Here are density of states near the Fermi level, defect formation energy, maximum shift of a host atom and outward shift of the neighbours of 8 niobium vacancies in crystals that contain carbon. Every number comes from a PBE calculation in the unnamed plane-wave code.

<table>
<tr><th>crystal</th><th>crystal structure</th><th>defect</th><th>DOS within 0.4 eV of the Fermi level (states/eV per atom)</th><th>defect formation energy (eV)</th><th>max. shift of a host atom (Å)</th><th>mean outward shift of neighbours (Å)</th></tr>
<tr><td>Hf3NbC4</td><td>R-3m</td><td>Nb vacancy, cell of 31 atoms</td><td>0.26</td><td>7.2</td><td>0.082</td><td>0.076</td></tr>
<tr><td>Ta3Nb2C5</td><td>R-3m</td><td>Nb vacancy, cell of 39 atoms</td><td>0.31</td><td>4.3</td><td>0.085</td><td>0.030</td></tr>
<tr><td>Ta2NbCN2</td><td>Pm</td><td>Nb vacancy, cell of 35 atoms</td><td>0.32</td><td>6.2</td><td>0.129</td><td>0.078</td></tr>
<tr><td>HfNbW2C3</td><td>R3m</td><td>Nb vacancy, cell of 27 atoms</td><td>0.36</td><td>4.7</td><td>0.264</td><td>0.039</td></tr>
<tr><td>Nb6AlSiC4</td><td>P-6m2</td><td>Nb vacancy (site 1 of 3), cell of 47 atoms</td><td>0.39</td><td>3.6</td><td>0.104</td><td>0.003</td></tr>
<tr><td>Nb2AlC</td><td>P6_3/mmc</td><td>Nb vacancy, cell of 31 atoms</td><td>0.40</td><td>4.0</td><td>0.078</td><td>-0.004</td></tr>
<tr><td>Nb5C2N3</td><td>Cm</td><td>Nb vacancy (site 5 of 5), cell of 29 atoms</td><td>0.42</td><td>3.8</td><td>0.199</td><td>0.162</td></tr>
<tr><td>Nb2CN</td><td>Imm2</td><td>Nb vacancy, cell of 31 atoms</td><td>0.46</td><td>4.1</td><td>0.195</td><td>0.154</td></tr>
</table>

Defect formation energy and density of states near the Fermi level run against each other here: a higher defect formation energy mostly comes with a lower density of states near the Fermi level. Compare the Nb vacancy in Nb2CN with the Nb vacancy in Nb6AlSiC4: defect formation energy 4.1 eV against 3.6 eV, so the Nb vacancy in Nb2CN has the higher defect formation energy. Its density of states near the Fermi level, 0.46 states/eV per atom, is still higher than the 0.39 states/eV per atom of the Nb vacancy in Nb6AlSiC4. The highest density of states near the Fermi level in the table belongs to the Nb vacancy in Nb2CN (0.46 states/eV per atom), the lowest to the Nb vacancy in Hf3NbC4 (0.26 states/eV per atom). Mean density of states near the Fermi level: 0.40 states/eV per atom for the 3 crystals that contain nitrogen, 0.34 states/eV per atom for the remaining ones.

For the defects: neutral charge state, with the pure elements as the reservoir for exchanged atoms.